For 9 elemental crystals we calculated the mean nearest-neighbour distance and density of states near the Fermi level with PBE, using GPAW, and collected the results in the table below.

```
crystal,mean nearest-neighbour distance (Å),DOS within 0.2 eV of the Fermi level (states/eV per atom)
Al (bcc),2.80,0.434
S (Pbam),2.00,0.464
Mn (bcc),2.43,2.030
W (Pm-3n),2.61,0.301
Ca (bcc),3.80,1.590
Pd (bcc),2.72,1.342
Al (Ia-3d),2.56,0.755
Sn (Imma),3.07,0.493
Hf (bcc),3.07,1.938
```

Of the crystals listed, Ca has the largest mean nearest-neighbour distance (3.80 Å) and S the smallest (2.00 Å). Sorting by density of states near the Fermi level does not put the crystals in any recognisable order of mean nearest-neighbour distance.